### A table of Young's modulus, minimum optical phonon frequency, bulk modulus and maximum zone-centre phonon frequency without LO shift for crystals that contain silicon

Here, 11 crystals that contain silicon are listed with their Young's modulus, minimum optical phonon frequency, bulk modulus and maximum zone-centre phonon frequency without LO shift. Each value was computed with MACE-MPA-0 in MACE 0.3.16.

```
crystal    structure  Young's modulus (GPa)  min. optical phonon at Γ (cm⁻¹)  bulk modulus (GPa)  max. phonon at Γ, no LO shift (cm⁻¹)
ZrTiSi2         Cmmm                     93                            61.46                 115                                 336.4
TaNbSiC         Pmm2                    130                            70.35                 155                                 324.1
CoPdSi2         P2_1                    152                            81.68                 197                                 362.6
FeCoIrSi       F-43m                    164                           171.46                 245                                 280.4
CoPdSi2       P2_1/m                    179                           110.23                 164                                 353.4
NbMnSi2         P2_1                    184                           129.18                 148                                 399.6
CoIrSi2       Pmc2_1                    224                            92.66                 187                                 412.3
Zr3MoSi4          Pm                    236                           115.73                 154                                 365.8
Hf2SiGeO8       Pmmm                    269                           -76.75                 206                                 886.7
CrSiO4          Cmmm                    305                           152.60                 231                                 770.5
HfSi5N8         R-3m                    485                           117.65                 264                                 929.5
```

Among these crystals, the Young's modulus is highest for HfSi5N8, with 485 GPa. It is lowest for ZrTiSi2, with 93 GPa. Most crystals with a higher Young's modulus also show a higher maximum zone-centre phonon frequency without LO shift. This does not have to hold for every pair. One exception can be seen when FeCoIrSi is compared with ZrTiSi2. FeCoIrSi has the higher Young's modulus, 164 GPa against 93 GPa. But its maximum zone-centre phonon frequency without LO shift is lower, 280.4 cm⁻¹ against 336.4 cm⁻¹. In the table, a negative frequency stands for an imaginary frequency. An imaginary frequency means that the structure is not stable in this form.